**Table of electron affinity, band gap and ionisation energy for sheets that contain molybdenum**

This data set holds 8 sheets that contain molybdenum with their electron affinity, band gap and ionisation energy, all calculated with PBE0@PBE using GPAW. Before these calculations, all structures were relaxed with rev-vdW-DF2.

```
crystal            form  electron affinity (eV)  band gap (eV)  ionisation energy (eV)
MoO3           2 layers                    5.99           3.97                    10.0
MoTeSe         2 layers                    2.94           1.80                     4.7
WMoTe2Se2  single layer                    3.00           2.40                     5.4
CdMoTeO6       2 layers                    4.12           5.21                     9.3
WMoTe4     single layer                    3.00           2.26                     5.3
MoTe2      single layer                    3.03           2.33                     5.4
MoS2           2 layers                    3.54           2.54                     6.1
WMoS4      single layer                    3.39           3.00                     6.4
```

Of all entries, CdMoTeO6 had the largest band gap, at 5.21 eV, and MoTeSe the smallest, at 1.80 eV. Where the ionisation energy was higher, the band gap was mostly larger too. An example that did not follow was MoO3 against CdMoTeO6. The ionisation energy was 10.0 eV for MoO3 and 9.3 eV for CdMoTeO6, yet the band gap of MoO3 (3.97 eV) was smaller than that of CdMoTeO6 (5.21 eV).